Crystals that contain tin: basal-plane Drude plasma energy, mean nearest-neighbour distance and density of states near the Fermi level

The table lists basal-plane Drude plasma energy, mean nearest-neighbour distance and density of states near the Fermi level for 8 crystals that contain tin, calculated with PBEsol in GPAW.

```
crystal,structure,basal-plane Drude plasma energy (eV),mean nearest-neighbour distance (Å),DOS within 0.2 eV of the Fermi level (states/eV per atom)
CoNiSn2,P4/mmm,4.9,2.69,0.678
Ag3Sn,P-3m1,8.5,2.86,0.294
Au2Sn,I4/mmm,7.8,2.82,0.284
InNiAuSn,P3m1,7.7,2.61,0.508
InAuPdSn,P3m1,7.7,2.73,0.496
V2Sn,I4/mmm,3.8,2.62,0.684
NiAuSnSb,P3m1,6.5,2.63,0.424
AuSn,NiAs type,7.6,2.82,0.318
```

Ag3Sn has the highest basal-plane Drude plasma energy in the table (8.5 eV), V2Sn the lowest (3.8 eV). In most cases, the higher the density of states near the Fermi level, the lower the basal-plane Drude plasma energy.

InNiAuSn and NiAuSnSb depart from this. The density of states near the Fermi level of InNiAuSn is higher (0.508 states/eV per atom against 0.424 states/eV per atom), but its basal-plane Drude plasma energy is higher (7.7 eV against 6.5 eV). Of the crystals listed, 5 contain gold. Their mean basal-plane Drude plasma energy is 7.5 eV, against 5.7 eV for the others.

Synthesizability is not addressed here. Some of the crystals are known only on paper.